The entries in the table are the minimum direct gap and electron affinity of 12 sheets that contain sulfur, computed with r2SCAN+rVV10 in VASP 6.6.1. These calculations start from structures relaxed with r2SCAN+D3(BJ), not with the method used for the properties themselves.

<table>
<tr><th>crystal</th><th>form</th><th>minimum direct gap (eV)</th><th>electron affinity (eV)</th></tr>
<tr><td>HfTiSe2S2</td><td>3 layers</td><td>0.3</td><td>5.6</td></tr>
<tr><td>Bi2Te2S</td><td>2 layers</td><td>0.9</td><td>4.6</td></tr>
<tr><td>HfSnS4</td><td>2 layers</td><td>1.4</td><td>6.3</td></tr>
<tr><td>PtSeS</td><td>2 layers</td><td>1.4</td><td>5.1</td></tr>
<tr><td>Nb2SeS3Br4</td><td>3 layers</td><td>1.5</td><td>4.3</td></tr>
<tr><td>In2SeS</td><td>2 layers</td><td>1.7</td><td>4.5</td></tr>
<tr><td>Sb2S3</td><td>single layer</td><td>1.7</td><td>4.1</td></tr>
<tr><td>MoS2</td><td>single layer</td><td>1.8</td><td>4.4</td></tr>
<tr><td>InS</td><td>2 layers</td><td>1.9</td><td>4.5</td></tr>
<tr><td>PtSn2S6</td><td>2 layers</td><td>2.0</td><td>4.9</td></tr>
<tr><td>Cu2WS4</td><td>single layer</td><td>2.1</td><td>4.1</td></tr>
<tr><td>GaS</td><td>2 layers</td><td>2.6</td><td>3.6</td></tr>
</table>

The minimum direct gap and the electron affinity run roughly against each other: a larger minimum direct gap usually comes with a smaller electron affinity. The trend does not hold for PtSn2S6 and Nb2SeS3Br4. With 2.0 eV, PtSn2S6 has the larger minimum direct gap (against 1.5 eV for Nb2SeS3Br4), but its electron affinity is larger: 4.9 eV against 4.3 eV. The mean minimum direct gap is 1.2 eV for the 4 crystals that contain selenium and 1.8 eV for all other crystals in the table. The minimum direct gap ranges from 0.3 eV for HfTiSe2S2 to 2.6 eV for GaS.